# Crystals that contain indium: density, formation energy, minimum direct gap and volume per atom

For 12 crystals that contain indium, the table gives density, formation energy, minimum direct gap and volume per atom as calculated with PBEsol in GPAW 26.7.0.

| crystal | density (g/cm³) | formation energy (eV/atom) | minimum direct gap (eV) | volume per atom (Å³) |
|---|---|---|---|---|
| LiInAsCl (R3m) | 3.730 | −0.858 | 0.9 | 25.836 |
| Cs2InCuCl6 (P-3m1) | 3.969 | −1.425 | 1.0 | 27.484 |
| ScAlIn2As4 (P3m1) | 4.672 | −0.374 | 0.5 | 26.711 |
| MgInSe2I (P2/m) | 4.970 | −0.652 | 0.8 | 28.333 |
| SrInAs (P3m1) | 5.279 | −0.692 | 0.8 | 29.084 |
| YSc4InN6 (C2/m) | 5.439 | −1.628 | 1.4 | 11.896 |
| VInO4 (P2/c) | 5.796 | −2.010 | 1.6 | 10.970 |
| Sr2NbInO6 (Fm-3m) | 5.887 | −2.663 | 3.8 | 13.510 |
| ScAlInN3 (Imm2) | 5.893 | −0.952 | 2.1 | 10.745 |
| AlIn2N3 (I-4m2) | 6.071 | −0.428 | 0.5 | 13.613 |
| GaInTl2Se4 (I-42m) | 7.219 | −0.509 | 0.3 | 26.141 |
| In3Ru (P4_2/mnm) | 8.440 | −0.162 | 0.6 | 21.914 |

At 3.8 eV, the minimum direct gap of Sr2NbInO6 is the largest in the table. At 0.3 eV, that of GaInTl2Se4 is the smallest. In most cases, the crystals with the higher formation energy have the smaller minimum direct gap. One exception is In3Ru. Its formation energy is higher than that of GaInTl2Se4, −0.162 eV/atom against −0.509 eV/atom, but its minimum direct gap is larger, 0.6 eV against 0.3 eV. Likewise, ScAlInN3 combines a higher formation energy than YSc4InN6 (−0.952 eV/atom against −1.628 eV/atom) with a larger minimum direct gap (2.1 eV against 1.4 eV).

The calculations do not settle whether these crystals can be made, and some of them have never existed outside paper.